The table below lists the band gap and mean nearest-neighbour distance of 13 films that contain hafnium. All values were calculated with LDA in SIESTA.

| crystal | crystal structure | film | band gap (eV) | mean nearest-neighbour distance (Å) |
|---|---|---|---|---|
| HfTiZn(001) | – | 11 Å, Hf at the surface | 0.000 | 2.721 |
| HfPdSi(001) | – | 11 Å, Si at the surface | 0.000 | 2.532 |
| Hf3NiPd3Si2(001) | – | 11 Å, Ni at the surface | 0.000 | 2.472 |
| Hf4CN(010) | Cmmm | 7.6 Å | 0.000 | 2.193 |
| HfTaC2(110) | P4/mmm | 9.0 Å | 0.000 | 2.173 |
| HfO2(100) | P4_2/nmc | 5.3 Å | 2.578 | 2.068 |
| Zr2HfO6(010) | – | 8 Å, Hf at the surface | 2.322 | 1.998 |
| HfWO4(100) | P4/nmm | 7.1 Å | 0.000 | 1.998 |
| ZrHf3O8(010) | Cmmm | 6.9 Å | 3.671 | 1.971 |
| Hf3Ta2O10(001) | – | 8 Å, Ta at the surface | 0.321 | 1.942 |
| Hf3V2O10(001) | – | 8 Å, V at the surface | 0.355 | 1.891 |
| HfTiO4(100) | I-4m2 | 5.8 Å | 2.526 | 1.876 |
| HfSiO4(110) | I4_1/amd | 4.7 Å | 4.013 | 1.721 |

In most cases, a larger mean nearest-neighbour distance goes together with a smaller band gap. Compare HfO2(100) and Hf3Ta2O10(001): the mean nearest-neighbour distance is larger for HfO2(100) (2.068 Å as opposed to 1.942 Å), yet the band gap of HfO2(100) is larger, at 2.578 eV against 0.321 eV. ZrHf3O8(010) and Hf3V2O10(001) likewise go against the tendency. With a mean nearest-neighbour distance of 1.971 Å, ZrHf3O8(010) is above Hf3V2O10(001) at 1.891 Å. Even so, the band gap of ZrHf3O8(010) is larger: 3.671 eV against 0.355 eV.